Distance to the site's neighbours and density of states near the Fermi level across boron-doped crystals

For 8 boron-doped crystals we have calculated the distance to the site's neighbours and density of states near the Fermi level with GFN1-xTB, and the runs were done in tblite. The results are tabulated below.

| crystal | crystal structure | defect | mean distance to neighbours (Å) | DOS within 0.4 eV of the Fermi level (states/eV per atom) |
|---|---|---|---|---|
| Si4GeSnC4 | Cm | B-doped, cell of 30 atoms | 2.03 | 0.061 |
| Ge3C | P3m1 | B-doped, cell of 36 atoms | 2.22 | 0.122 |
| Ge | diamond | B-doped, cell of 32 atoms | 2.23 | 0.122 |
| Si2Ge7Sn | R3m | B-doped, cell of 30 atoms | 2.23 | 0.136 |
| Si4Ge5Sn | R3m | B-doped, cell of 30 atoms | 2.24 | 0.142 |
| Si3Ge2C | P3m1 | B-doped, +2.25% biaxial strain in the (0001) plane, cell of 24 atoms | 2.03 | 0.157 |
| GeC | rock salt | B-doped, cell of 32 atoms | 2.28 | 0.391 |
| InMo6Se8 | R-3 | B-doped, cell of 30 atoms | 2.25 | 0.721 |

By and large, the density of states near the Fermi level rises with the distance to the site's neighbours. Crystals whose distance to the site's neighbours is larger tend to have a density of states near the Fermi level that is higher. B-doped Ge goes against this: its distance to the site's neighbours is larger than that of B-doped Si3Ge2C (2.23 Å against 2.03 Å), yet its density of states near the Fermi level is lower (0.122 states/eV per atom against 0.157 states/eV per atom). Averaged over the 4 crystals that contain silicon, the density of states near the Fermi level is 0.124 states/eV per atom. For the remainder the average is 0.339 states/eV per atom. The density of states near the Fermi level is highest for B-doped InMo6Se8 (0.721 states/eV per atom) and lowest for B-doped Si4GeSnC4 (0.061 states/eV per atom).